**Values of lattice parameter a and Drude plasma energy for crystals of space group Pm-3m that contain oxygen**

Here we look at 11 crystals of space group Pm-3m that contain oxygen. For each one the table gives lattice parameter a and Drude plasma energy, calculated with r2SCAN using the unnamed code.

```
crystal  a (Å)  Drude plasma energy (eV)
Ba3MgO    5.59                      3.16
Ba3ZnO    5.46                      3.54
Ba3GaO    5.43                      3.25
Sr3MgO    5.31                      3.11
Sr3ZnO    5.16                      3.11
La3AlO    5.04                      3.86
Y4O       4.96                      3.86
Ca3ZnO    4.80                      4.02
Y3AlO     4.72                      3.99
Sc4O      4.55                      3.75
Sc3CuO    4.32                      1.90
```

The largest lattice parameter a in this set belongs to Ba3MgO, and the smallest lattice parameter a belongs to Sc3CuO. Their values are 5.59 Å and 4.32 Å. We find no clear trend connecting lattice parameter a and Drude plasma energy for these crystals. The lattice parameter a rises steadily along Ca3ZnO 4.80 Å, Sr3ZnO 5.16 Å, Ba3ZnO 5.46 Å. Each step replaces one element by the next one down its group.